# Point defects in crystals that contain zirconium: maximum shift of a host atom and defect formation energy

Each row of the table is one of 14 point defects in crystals that contain zirconium. The columns give the maximum shift of a host atom and defect formation energy from MACE-MPA-0 calculations. MACE was used for all of them.

\begin{tabular}{lrrrr}
\hline
crystal & crystal structure & defect & max. shift of a host atom (Å) & defect formation energy (eV) \\
\hline
ZrTiSi2 & Pmc2\_1 & Ti vacancy, cell of 31 atoms & 0.037 & 3.168 \\
Zr5HfN6 & P2/m & N vacancy (site 4 of 4), cell of 23 atoms & 0.032 & 2.994 \\
Zr2HfTiO8 & I-4 & Hf interstitial, cell of 25 atoms & 0.569 & 1.726 \\
Zr2AlC & P6\_3/mmc & Zr-on-Al antisite, cell of 32 atoms & 0.165 & 0.661 \\
ZrFe2 & cubic Laves & Zr vacancy, cell of 23 atoms & 0.291 & 1.999 \\
Zr3HfN4 & Pm-3m & H interstitial, cell of 33 atoms & 0.147 & 0.884 \\
ZrRuP & P-62m & Ru-on-P antisite (next to 6 Ru and 3 Zr), cell of 27 atoms & 0.233 & 2.732 \\
ZrTaC2 & R-3m & C vacancy, cell of 27 atoms & 0.102 & 1.055 \\
Zr2HfTiSi8 & Cm & Zr vacancy (site 2 of 2), cell of 35 atoms & 0.218 & 3.762 \\
ZrTiO4 & I-4m2 & Zr vacancy, cell of 29 atoms & 0.370 & 14.836 \\
Zr4GeSb7 & Pm & Sb vacancy (site 2 of 7), cell of 23 atoms & 0.168 & 2.089 \\
ZrHf2TiO8 & I-42m & O vacancy (4-fold site), cell of 23 atoms & 0.251 & 5.207 \\
ZrHf3O8 & Pmm2 & O vacancy (site 2 of 6), cell of 23 atoms & 0.162 & 5.918 \\
ZrHfN2 & P-3m1 & N vacancy (next to 6 Zr), cell of 35 atoms & 0.055 & 2.896 \\
\hline
\end{tabular}

The range of the defect formation energy runs from 0.661 eV for the Zr-on-Al antisite in Zr2AlC to 14.836 eV for the Zr vacancy in ZrTiO4. In this table, knowing the defect formation energy of a crystal tells us little about its maximum shift of a host atom. Split the table into two groups. The 4 crystals that contain oxygen average 6.922 eV in defect formation energy. The rest average 2.224 eV.

Two conventions apply. The defects are neutral. Their energies refer to exchange of atoms with the pure elements.